For 6 crystals of space group Fdd2 that contain germanium I have computed the formation energy, mean nearest-neighbour distance and density of states near the Fermi level with PBEsol, using Quantum ESPRESSO. The results are collected in the table below.

| crystal | formation energy (eV/atom) | mean nearest-neighbour distance (Å) | DOS within 0.2 eV of the Fermi level (states/eV per atom) |
|---|---|---|---|
| VSiGe | -0.3648 | 2.50 | 0.604 |
| VAlGe | -0.2971 | 2.55 | 0.425 |
| VGaGe | -0.2509 | 2.54 | 0.419 |
| GePbAs2 | 0.0550 | 2.57 | 0.365 |
| TiSiGe | -0.5761 | 2.57 | 0.362 |
| Ca2Pd2Ge | -0.7903 | 2.69 | 0.324 |

- On the whole, crystals with a larger mean nearest-neighbour distance have a lower density of states near the Fermi level, although there are exceptions.
- A counterexample: VAlGe (mean nearest-neighbour distance 2.55 Å, density of states near the Fermi level 0.425 states/eV per atom) and VGaGe (mean nearest-neighbour distance 2.54 Å, density of states near the Fermi level 0.419 states/eV per atom). The mean nearest-neighbour distance of VAlGe is larger, yet its density of states near the Fermi level is higher.
- Among the crystals that contain vanadium, of which there are 3, the density of states near the Fermi level averages 0.483 states/eV per atom, while among the rest it averages 0.350 states/eV per atom.